### Calculated change in volume per atom and distance to the site's neighbours of point defects in crystals that contain antimony

For 7 point defects in crystals that contain antimony, the change in volume per atom and distance to the site's neighbours were calculated with PBE in GPAW and are given in the table.

| crystal | crystal structure | defect | change in volume (%) | mean distance to neighbours (Å) |
|---|---|---|---|---|
| Cu3SbSe4 | I-42m | 16.7% Cd | 5.0 | 2.665 |
| GaSb | wurtzite | 5.56% Te | 1.1 | 2.795 |
| GaInSbAs | Pmm2 | 12.5% Ge | 0.7 | 2.637 |
| Ga3SbAs2 | P3m1 | Bi-doped, cell of 36 atoms | 0.7 | 2.707 |
| Al3GaSb2As2 | Fmm2 | Si-doped, cell of 32 atoms | 0.0 | 2.552 |
| BaCa2SbN | P4/mmm | 25% O | -0.6 | 2.620 |
| Al2GaInSb4 | P-4m2 | 12.5% Ge | -2.5 | 2.596 |

The largest change in volume per atom in the table belongs to Cu3SbSe4 with 16.7% Cd (5.0 %), the smallest to Al2GaInSb4 with 12.5% Ge (-2.5 %). Crystals with a larger distance to the site's neighbours mostly have a larger change in volume per atom as well. An exception: GaSb with 5.56% Te, with distance to the site's neighbours 2.795 Å, has a change in volume per atom of 1.1 %, while Cu3SbSe4 with 16.7% Cd, with distance to the site's neighbours 2.665 Å, has 5.0 %. So GaSb with 5.56% Te has the larger distance to the site's neighbours, but its change in volume per atom is smaller.